Maximum atomic spin moment and gap between filled and empty levels of molybdenum-doped crystals from calculation

We calculated the maximum atomic spin moment and gap between filled and empty levels of 8 molybdenum-doped crystals with PBEsol, using the unnamed plane-wave code, and collect the results in the table below.

```
crystal	crystal structure	defect	max. spin moment of an atom (μB)	gap between filled and empty levels (eV)
ScV2AgO7	C2	Mo-doped, cell of 33 atoms	0.3	0.0
NbGaO4	P2/c	Mo-doped, cell of 48 atoms	0.5	0.1
InCuSe2	I-42d	Mo-doped, cell of 32 atoms	0.7	0.0
BaSi2	Pnma	Mo-doped, cell of 24 atoms	1.0	0.0
SnS2	Fd-3m	Mo-doped, cell of 48 atoms	1.1	0.2
ZrO2	P2_1/c	Mo-doped, cell of 24 atoms	1.1	0.9
Al2O3	R-3c	Mo-doped, cell of 40 atoms	1.8	1.7
MgTe	wurtzite	Mo-doped, cell of 48 atoms	2.8	0.2
```

Among the crystals considered, Mo-doped MgTe has the largest maximum atomic spin moment (2.8 μB), whereas Mo-doped ScV2AgO7 has the smallest maximum atomic spin moment (0.3 μB). For the majority of entries, a crystal whose maximum atomic spin moment is larger than that of another also has a larger gap between filled and empty levels. For Mo-doped BaSi2 and Mo-doped NbGaO4 the trend is reversed: Mo-doped BaSi2 has the larger maximum atomic spin moment of the two (1.0 μB against 0.5 μB), while its gap between filled and empty levels is smaller (0.0 eV against 0.1 eV).